**Volume per atom, density and formation energy of crystals that contain titanium**

For 10 crystals that contain titanium, we calculated the volume per atom, density and formation energy with PET-MAD-S 1.6 as implemented in UPET. The mean atomic mass in the table is not a result of the calculations. It follows directly from the chemical formula.

| crystal | mean atomic mass (u) | volume per atom (Å³) | density (g/cm³) | formation energy (eV/atom) |
|---|---|---|---|---|
| TiN (rock salt) | 30.94 | 9.54 | 5.39 | -1.99 |
| ZrTi3N4 (C2/m) | 36.36 | 10.24 | 5.90 | -1.95 |
| Hf2Ti2CN3 (Pmm2) | 63.34 | 10.84 | 9.70 | -1.76 |
| TiSi5N8 (I-4) | 21.45 | 10.06 | 3.54 | -1.22 |
| Ti8C5 (R-3m) | 34.08 | 12.42 | 4.56 | -0.90 |
| Zr3Hf2Ti3Si8 (Pmm2) | 62.43 | 16.87 | 6.15 | -0.52 |
| TiSiGe (C2/c) | 49.53 | 14.83 | 5.55 | -0.44 |
| TiNbSi2 (Immm) | 49.24 | 15.11 | 5.41 | -0.43 |
| TiAl4W (Amm2) | 56.61 | 15.24 | 6.17 | -0.27 |
| TiSi4SnC4 (P3m1) | 32.70 | 13.21 | 4.11 | 0.21 |

Crystals with a higher formation energy tend to have a larger volume per atom as well. The tendency does not hold for TiSi4SnC4 and Zr3Hf2Ti3Si8. Although TiSi4SnC4 has a higher formation energy, 0.21 eV/atom compared with -0.52 eV/atom, its volume per atom of 13.21 Å³ is smaller than the 16.87 Å³ of Zr3Hf2Ti3Si8. A mean formation energy of -1.73 eV/atom is found for the 4 crystals that contain nitrogen, while the other crystals average -0.39 eV/atom.